### Computed electron affinity, minimum direct gap and mean nearest-neighbour distance for films with (11-20) faces

The table lists the electron affinity, minimum direct gap and mean nearest-neighbour distance of 16 films with (11-20) faces, which we calculate with r2SCAN in VASP 6.6.1.

| crystal | crystal structure | film | electron affinity (eV) | minimum direct gap (eV) | mean nearest-neighbour distance (Å) |
|---|---|---|---|---|---|
| GaInAsN(11-20) | P3m1 | 5.6 Å | 4.61 | 1.0 | 2.074 |
| HgSe(11-20) | wurtzite | 8.9 Å | 4.58 | 1.1 | 2.584 |
| AlSb(11-20) | wurtzite | 6.5 Å | 4.46 | 1.2 | 2.653 |
| Si4C(11-20) | R3m | 3.5 Å | 4.42 | 0.9 | 2.019 |
| GaAgO2(11-20) | R-3m | 4.5 Å | 4.21 | 1.2 | 1.921 |
| Al3Ga2Sb5(11-20) | R3m | 8.7 Å | 4.02 | 1.4 | 2.654 |
| InSb(11-20) | wurtzite | 9.4 Å | 3.69 | 1.3 | 2.816 |
| Mg3HgSe2S2(11-20) | P3m1 | 6.2 Å | 3.66 | 2.5 | 2.454 |
| In2SbAs(11-20) | R3m | 4.5 Å | 3.61 | 1.8 | 2.651 |
| SrGeTeO6(11-20) | P312 | 5.1 Å | 3.61 | 2.6 | 1.878 |
| AlGaInAs3(11-20) | P3m1 | 4.1 Å | 3.56 | 2.1 | 2.430 |
| AlCdAsSe(11-20) | R3m | 4.1 Å | 3.40 | 2.7 | 2.428 |
| CdPbTeSe(11-20) | R3m | 6.4 Å | 3.18 | 2.1 | 2.760 |
| SnPb4Se3S2(11-20) | R-3m | 4.2 Å | 3.12 | 1.7 | 2.733 |
| MgCdTe2(11-20) | P3m1 | 4.6 Å | 3.01 | 3.1 | 2.741 |
| Zn2BeSeS2(11-20) | P3m1 | 7.5 Å | 3.01 | 3.2 | 2.198 |

A larger minimum direct gap largely goes together with a smaller electron affinity, though not for every pair of crystals. The tendency does not hold for SrGeTeO6(11-20) and SnPb4Se3S2(11-20). With a minimum direct gap of 2.6 eV, SrGeTeO6(11-20) exceeds SnPb4Se3S2(11-20) (1.7 eV) in this respect, but its electron affinity of 3.61 eV is larger than that of SnPb4Se3S2(11-20), which is 3.12 eV. Crystals that contain cadmium, 3 in number, reach a mean electron affinity of 3.20 eV, while the others reach 3.89 eV.